The table below gives maximum atomic spin moment, change in volume per atom, distance to the site's neighbours and maximum gap near the Fermi level for 7 point defects in crystals that contain sulfur, calculated with rVV10 using the unnamed code.

| crystal | crystal structure | defect | max. spin moment of an atom (μB) | change in volume (%) | mean distance to neighbours (Å) | max. gap near the Fermi level (eV) |
|---|---|---|---|---|---|---|
| Sb2S3 | Pnma | V-doped, cell of 40 atoms | 1.8 | -2.4 | 2.497 | 0.31 |
| ZrS2 | CdI2 type | Mo-doped, cell of 27 atoms | 1.3 | -2.1 | 2.506 | 0.21 |
| HfS2 | CdI2 type | Ru-doped, cell of 27 atoms | 1.2 | -2.3 | 2.476 | 0.89 |
| SnPS3 | Pc | 25% Al | 0.3 | 2.6 | 2.990 | 0.97 |
| SnS2 | CdI2 type | B-doped, cell of 27 atoms | 0.2 | -1.7 | 2.388 | 0.59 |
| PdGeS3 | C2/m | Bi-doped, cell of 30 atoms | 0.2 | 2.4 | 2.665 | 0.40 |
| MoS2 | R3m | I-doped, cell of 48 atoms | 0.2 | 2.3 | 2.817 | 0.68 |

Across the table, a larger maximum atomic spin moment tends to go with a smaller change in volume per atom. SnPS3 with 25% Al and B-doped SnS2 are an example where the tendency fails: the maximum atomic spin moment of SnPS3 with 25% Al is larger (0.3 μB against 0.2 μB), and still its change in volume per atom, 2.6 %, is larger than the -1.7 % found for B-doped SnS2.